### Films that contain gallium: mean nearest-neighbour distance and surface energy

Calculated mean nearest-neighbour distance and surface energy for 12 films that contain gallium are given in the table. The calculations used PET-MAD-S 1.6 as implemented in UPET 0.3.1.

| crystal | crystal structure | film | mean nearest-neighbour distance (Å) | surface energy (J/m²) |
|---|---|---|---|---|
| KGaF4(100) | I-4m2 | 11.2 Å | 1.9403 | 0.113 |
| Al2Ga2C3(11-20) | R-3m | 8.4 Å | 1.9671 | 1.862 |
| ScGa3C3(11-20) | P-6m2 | 5.1 Å | 1.9738 | 0.850 |
| AlGaS3(010) | Cc | 12.8 Å | 2.2272 | 0.566 |
| GaP(110) | zinc blende | 7.7 Å | 2.3326 | 0.867 |
| Ga5As2P3(11-20) | R3m | 7.9 Å | 2.3563 | 0.768 |
| GaIn2AsP2(010) | Cc | 12.3 Å | 2.4349 | 0.666 |
| TiGaNiRu(110) | P4mm | 4.3 Å | 2.4409 | 1.776 |
| GaAs(110) | zinc blende | 14.3 Å | 2.4423 | 0.660 |
| Ga2Au(111) | antifluorite | 14.0 Å | 2.6147 | 0.751 |
| AlGa2Sb3(100) | Imm2 | 8.7 Å | 2.6475 | 0.603 |
| GaInSb2(11-20) | R3m | 8.9 Å | 2.6903 | 0.474 |

The mean nearest-neighbour distance does not follow the surface energy in any recognisable pattern here. At the upper end of the surface energy values is Al2Ga2C3(11-20) with 1.862 J/m². At the lower end is KGaF4(100) with 0.113 J/m².